**Table of band gaps: crystals that contain aluminium**

For 8 crystals that contain aluminium, GPAW 26.7.0 calculations at the MS2 level give the band gaps shown below. Structures were relaxed beforehand with PBEsol. The mean atomic mass is derived from the formula alone.

| crystal | band gap (eV) | mean atomic mass (u) |
|---|---|---|
| Al2PbO4 (Ama2) | 4.037 | 46.45 |
| AlGa2N3 (Cc) | 2.703 | 34.74 |
| LaAlO3 (P3m1) | 2.646 | 42.78 |
| InAlN2 (P3m1) | 1.028 | 42.45 |
| TiAl3 (I4/mmm) | 0.000 | 32.20 |
| AlAs (rock salt) | 0.000 | 50.95 |
| AlCo (NiAs type) | 0.000 | 42.96 |
| AlAg (NiAs type) | 0.000 | 67.43 |

Band gap and mean atomic mass are not clearly related in these data.